Mean nearest-neighbour distance and density of crystals that contain scandium, computed values

The mean nearest-neighbour distance and density of the 7 crystals that contain scandium in the following table are calculated values, obtained with PBE as implemented in VASP 6.6.1.

\begin{tabular}{lrrr}
\hline
crystal & structure & mean nearest-neighbour distance (Å) & density (g/cm³) \\
\hline
YScIn2N4 & I4/mmm & 2.33 & 6.6 \\
ScN & WC type & 2.29 & 4.1 \\
LuY2ScO6 & R3 & 2.15 & 6.0 \\
ScCd2SbO6 & Fm-3m & 2.15 & 6.2 \\
KSc2TaO6 & P4mm & 2.09 & 5.1 \\
LaScTaNbO8 & I-4 & 1.97 & 6.3 \\
Sc2InBN4 & P3m1 & 1.92 & 4.3 \\
\hline
\end{tabular}

The density ranges from 4.1 g/cm³ for ScN up to 6.6 g/cm³ for YScIn2N4. No consistent pattern links the mean nearest-neighbour distance to the density among the crystals listed. For the 4 crystals that contain oxygen, the mean density comes to 5.9 g/cm³, and for the others to 5.0 g/cm³.